Listed below are 13 crystals of three elements with their density and Poisson's ratio, as obtained from PBEsol calculations in VASP.

| crystal | density (g/cm³) | Poisson's ratio |
|---|---|---|
| K2MgH4 (I4/mmm) | 1.656 | 0.1980 |
| Na2HI (P4/mmm) | 2.672 | 0.2531 |
| K3LiI4 (Pm-3m) | 3.304 | 0.2859 |
| Mg3SbAs (Cmme) | 3.457 | 0.2713 |
| Cs3RbBr4 (Pm-3m) | 3.686 | 0.2997 |
| NaAg3Cl4 (Pm-3m) | 4.961 | 0.3962 |
| Ga3SbAs2 (I-4m2) | 5.412 | 0.2489 |
| HgZnTe2 (P3m1) | 6.938 | 0.3289 |
| CdCuO2 (P-4m2) | 7.357 | 0.3903 |
| Hf3Sn3N8 (R3) | 7.870 | 0.3851 |
| CuWO3 (cubic perovskite) | 8.512 | 0.4202 |
| NiCu2Ru (I4/mmm) | 10.100 | 0.3614 |
| Cu2PtRh (I4/mmm) | 13.633 | 0.3656 |

At the upper end of the range of density lies Cu2PtRh with 13.633 g/cm³. At the lower end lies K2MgH4 with 1.656 g/cm³. The Poisson's ratio and the density largely increase together: the higher the density, the higher the Poisson's ratio in most cases. One deviation is found for NiCu2Ru and NaAg3Cl4. The density is 10.100 g/cm³ for NiCu2Ru and 4.961 g/cm³ for NaAg3Cl4, while the Poisson's ratio is 0.3614 and 0.3962, so the Poisson's ratio of NiCu2Ru is lower despite its higher density. The average density differs between the 4 crystals that contain copper (9.900 g/cm³) and the rest of the table (4.440 g/cm³).